Volume per atom and maximum zone-centre phonon frequency without LO shift of crystals of space group P4/mmm

For 14 crystals of space group P4/mmm, the volume per atom and maximum zone-centre phonon frequency without LO shift were computed at the PET-OMat-S level with UPET 0.3.1. The table gives the results.

| crystal | volume per atom (Å³) | max. phonon at Γ, no LO shift (cm⁻¹) |
|---|---|---|
| La2MnAlO6 | 11.64 | 679 |
| Ni9PtRu2 | 11.78 | 256 |
| BaGa4Ag3 | 22.85 | 163 |
| ReTcO6 | 13.40 | 848 |
| ZrHfPd6 | 16.20 | 205 |
| CoWSi2 | 12.75 | 406 |
| In2Ni | 20.20 | 197 |
| Ba2ZrMnO6 | 13.91 | 627 |
| Al2CuAg | 15.17 | 302 |
| Zr3Mn | 19.57 | 200 |
| NaBiS2 | 23.34 | 254 |
| YAl7N8 | 9.48 | 862 |
| Co2NiRh | 11.75 | 238 |
| RbZn4As3 | 23.48 | 212 |

The volume per atom and the maximum zone-centre phonon frequency without LO shift tend to move in opposite directions. Where the volume per atom is larger, the maximum zone-centre phonon frequency without LO shift is mostly lower. An exception appears between Ba2ZrMnO6 (volume per atom 13.91 Å³, maximum zone-centre phonon frequency without LO shift 627 cm⁻¹) and Co2NiRh (volume per atom 11.75 Å³, maximum zone-centre phonon frequency without LO shift 238 cm⁻¹). The volume per atom is larger for Ba2ZrMnO6, but its maximum zone-centre phonon frequency without LO shift is higher. Averaged over the 3 crystals that contain aluminium, the volume per atom is 12.10 Å³. The remaining crystals average 17.20 Å³. With volumes per atom of 11.64 Å³ and 11.78 Å³, La2MnAlO6 and Ni9PtRu2 are close in volume per atom. Their maximum zone-centre phonon frequencies without LO shift differ clearly, at 679 cm⁻¹ and 256 cm⁻¹. RbZn4As3 reaches the largest volume per atom in the table (23.48 Å³), while YAl7N8 has the smallest (9.48 Å³).